# Comparing crystals that contain oxygen by minimum optical phonon frequency and minimum direct gap

Using PBE in the unnamed code, we calculated the minimum optical phonon frequency and minimum direct gap of 10 crystals that contain oxygen, and the results are collected in the table below. The mean atomic mass is given by the formula of each crystal, not by the calculations.

```
crystal            structure  min. optical phonon at Γ (cm⁻¹)  minimum direct gap (eV)  mean atomic mass (u)
NaYZr2O6                Amm2                           −82.60                      3.9                    39
Zr2N2O                P2_1/m                           −41.48                      1.6                    45
CaSO4                  F-43m                           −29.94                      5.0                    23
HfO2                  P2_1/c                           107.17                      4.1                    70
SnPbO3      cubic perovskite                          −111.08                      2.1                    75
Mg4Zn3O7                C2/m                           127.70                      2.7                    29
LaScAl2O6                R32                          −201.94                      3.8                    33
La4CdS6O              P6_3mc                            34.62                      2.4                    73
CsBiO2                  C2/c                            40.99                      2.4                    93
RbBe2BO3F2               R32                            71.25                      5.9                    22
```

For minimum direct gap, RbBe2BO3F2 sits at the upper end of the table with 5.9 eV and Zr2N2O at the lower end with 1.6 eV. The mean atomic mass and the minimum direct gap pull in opposite directions for most of these crystals, a higher mean atomic mass generally coming with a smaller minimum direct gap. The comparison of HfO2 with Mg4Zn3O7 goes against the trend. With 70 u to 29 u, HfO2 has the higher mean atomic mass, but with 4.1 eV to 2.7 eV, its minimum direct gap is the larger of the two. The same thing happens with CsBiO2 and Zr2N2O, whose mean atomic masses are 93 u and 45 u respectively. Despite the higher mean atomic mass, CsBiO2 ends up with a minimum direct gap of 2.4 eV, which is larger than the 1.6 eV of Zr2N2O. Readers scanning the phonon frequencies will find that imaginary values appear as negative numbers. A single one is enough to show that the structure cannot remain stable in this form.